## Calculated maximum shift of a host atom, outward shift of the neighbours and defect formation energy of point defects in crystals that contain indium

The following table summarises the maximum shift of a host atom, outward shift of the neighbours and defect formation energy of 10 point defects in crystals that contain indium, each calculated with MACE-MPA-0 as implemented in MACE.

```
crystal    crystal structure                                                                 defect  max. shift of a host atom (Å)  mean outward shift of neighbours (Å)  defect formation energy (eV)
In2SN                   R-3m                                      S-on-N antisite, cell of 28 atoms                            0.2                                  0.24                          -1.1
GaInSe2                    –                             In-on-Ga antisite, sheet, cell of 32 atoms                            0.2                                  0.16                           0.2
Al3InP4                I-42m                      In-on-Al antisite (site 1 of 2), cell of 32 atoms                            0.1                                  0.14                           0.9
Li2LuIn              Heusler                                    In-on-Li antisite, cell of 32 atoms                            0.1                                  0.12                          -0.1
In3AsPN                 P3m1                       As-on-P antisite (site 1 of 2), cell of 36 atoms                            0.1                                  0.08                           0.0
In2Pt           antifluorite                                    Pt-on-In antisite, cell of 24 atoms                            0.1                                  0.01                           2.4
Ga3InN4                 Amm2  In vacancy, −0.5% biaxial strain in the (010) plane, cell of 31 atoms                            0.1                                 -0.03                           5.0
YSc2In2N5                R3m                      Sc-on-In antisite (site 1 of 2), cell of 30 atoms                            0.1                                 -0.04                          -4.4
Ga3InO6                   Cm                              O vacancy (site 1 of 6), cell of 29 atoms                            0.3                                 -0.06                           4.6
GaIn4P5                  R3m                      Ga-on-In antisite (site 3 of 4), cell of 30 atoms                            0.1                                 -0.13                          -0.3
```

The outward shift of the neighbours does not follow the defect formation energy in any obvious way here. The 4 crystals that contain gallium have a mean defect formation energy of 2.4 eV, compared with -0.4 eV for the remaining crystals.

The defects are neutral, and their energies refer to atoms exchanged with the pure elements.